### Films that contain cobalt, work function and maximum atomic spin moment

Below are the work function and maximum atomic spin moment of 16 films that contain cobalt. All values were calculated with LDA, using SIESTA. Before these calculations, the structures were relaxed with PBEsol.

```
crystal,crystal structure,film,work function (eV),max. spin moment of an atom (μB)
MnCoGe2(100),C2/m,5.5 Å,4.18,3.388
FeCo(110),CsCl type,5.9 Å,4.89,2.814
BaCoNiAs2(100),I-4m2,4.0 Å,4.40,0.443
CoRh(001),C2/m,15.8 Å,4.95,1.747
MnCoSi(010),Pnma,3.6 Å,4.51,3.206
FeCo2Ge(110),Heusler,8.0 Å,4.86,2.922
CoPd(100),Pmmn,6.6 Å,4.55,2.047
CoPtO2(11-20),R-3m,7.0 Å,4.78,1.490
Co3Se4(001),C2/m,5.3 Å,5.09,0.181
FeCoSi2(100),P2_1,4.4 Å,4.70,1.842
Co2Sb(100),P4/nmm,3.7 Å,4.52,1.597
AlCo2Rh(110),Pmmm,8.4 Å,4.96,1.370
Ba2CoAg2Se2O2(100),I4/mmm,8.1 Å,3.83,2.194
CoRu(11-20),R-3m,5.2 Å,4.55,1.407
AlCo(11-20),WC type,4.1 Å,4.09,0.997
MnCoP(010),Pnma,5.1 Å,4.55,3.207
```

Highest value of maximum atomic spin moment: MnCoGe2(100), 3.388 μB. Lowest value: Co3Se4(001), 0.181 μB. The work function does not follow the maximum atomic spin moment in any evident way in this table.